## Net spin moment per atom, density of states near the Fermi level and Fermi velocity of crystals of two elements

For 7 crystals of two elements, net spin moment per atom, density of states near the Fermi level and Fermi velocity were calculated with PBE in SIESTA, and the table gives the results.

```
crystal,net moment per atom (μB),DOS within 0.2 eV of the Fermi level (states/eV per atom),mean Fermi velocity (×10⁵ m/s)
VO2 (fluorite),0.333,0.7,1.431
CoCu3 (Cu3Au type),0.347,1.0,2.156
FeNi3 (P-6m2),1.110,1.2,2.499
FeNi (P4/nmm),1.603,0.9,3.107
MnCu (R-3m),1.406,1.0,3.324
CoRh (R-3m),1.196,1.4,3.466
CoRu (R-3m),0.574,1.4,3.952
```

Mean density of states near the Fermi level: 1.3 states/eV per atom for the 3 crystals that contain cobalt, 0.9 states/eV per atom for the others. As a rule, though not in every case, the crystals with a higher density of states near the Fermi level also have a higher Fermi velocity. The tendency fails for CoCu3 and FeNi: density of states near the Fermi level 1.0 states/eV per atom against 0.9 states/eV per atom, Fermi velocity 2.156 ×10⁵ m/s against 3.107 ×10⁵ m/s. The crystal with the higher density of states near the Fermi level, CoCu3, has the lower Fermi velocity.